## Overview of the calculated mean nearest-neighbour distance, in-plane Young's modulus and minimum direct gap of sheets that contain selenium

The table reports mean nearest-neighbour distance, in-plane Young's modulus and minimum direct gap for 6 sheets that contain selenium. These values were not measured but calculated, with PBEsol in SIESTA.

```
crystal  mean nearest-neighbour distance (Å)  in-plane Young's modulus (N/m)  minimum direct gap (eV)
In2TeSe                                 2.72                            46.0                    1.246
GaTlSeS                                 2.54                            51.0                    0.466
ZrTeSe                                  2.77                            52.8                    0.598
PbSe                                    2.83                            54.4                    1.279
Al2TeSe                                 2.57                            62.4                    2.039
Ga2TeSe                                 2.52                            63.1                    1.376
```

The largest minimum direct gap in the table is found for Al2TeSe (2.039 eV), and the smallest minimum direct gap for GaTlSeS (0.466 eV). Crystals with a larger minimum direct gap tend to have a higher in-plane Young's modulus as well. Counter to the trend, In2TeSe shows an in-plane Young's modulus of 46.0 N/m, which is lower than the 51.0 N/m found for GaTlSeS, even though In2TeSe has the larger minimum direct gap (1.246 eV against 0.466 eV).